The table lists elastic constant C13, elastic constant C33 and shear modulus for 8 crystals of space group I4/mmm that contain oxygen, calculated at the MACE-MPA-0+D3(BJ) level with MACE.

| crystal | C13 (GPa) | C33 (GPa) | shear modulus (GPa) |
|---|---|---|---|
| Sr4Sb2O | 22.53 | 83.90 | 29 |
| BaLi2Ta2O7 | 72.94 | 89.90 | 67 |
| Sr2Ca2As2O | 30.67 | 94.29 | 33 |
| LiAuO | 43.71 | 110.34 | 31 |
| Ba3Lu2O6 | 55.05 | 133.29 | 34 |
| Sr2SiO4 | 91.72 | 242.61 | 87 |
| La2ZnO4 | 106.68 | 267.10 | 60 |
| Mg4ZnO5 | 101.31 | 282.45 | 110 |

The shear modulus is highest for Mg4ZnO5, at 110 GPa, and lowest for Sr4Sb2O, at 29 GPa. A higher shear modulus tends to go with a higher elastic constant C13. One departure: Sr2SiO4 exceeds La2ZnO4 in shear modulus (87 GPa against 60 GPa), while its elastic constant C13 of 91.72 GPa is lower than the 106.68 GPa of La2ZnO4.